# Data on crystals of space group Cmm2: maximum atomic spin moments

The table below gives the maximum atomic spin moments of 6 crystals of space group Cmm2, calculated with LDA in SIESTA. The mean atomic mass is not a calculated result but follows from the formula.

| crystal | mean atomic mass (u) | max. spin moment of an atom (μB) |
|---|---|---|
| Ti2VWO8 | 38 | 1.3 |
| Hf2NbFeO8 | 53 | 3.9 |
| FeCo2Ni2W3 | 105 | 1.7 |
| Hf2NbVO8 | 52 | 1.6 |
| Fe3Co2Ni2W | 73 | 2.0 |
| Hf2TiNbO8 | 52 | 0.4 |

The values of maximum atomic spin moment span the interval between Hf2TiNbO8, with 0.4 μB, and Hf2NbFeO8, with 3.9 μB. On the whole, a higher mean atomic mass goes with a larger maximum atomic spin moment. Compare FeCo2Ni2W3 with Hf2NbFeO8: the mean atomic mass is 105 u for FeCo2Ni2W3 and 53 u for Hf2NbFeO8, so higher for FeCo2Ni2W3, whereas the maximum atomic spin moment of FeCo2Ni2W3, 1.7 μB, is smaller than that of Hf2NbFeO8, 3.9 μB. For the 3 crystals that contain iron, the maximum atomic spin moment averages 2.5 μB. The remaining entries average 1.1 μB.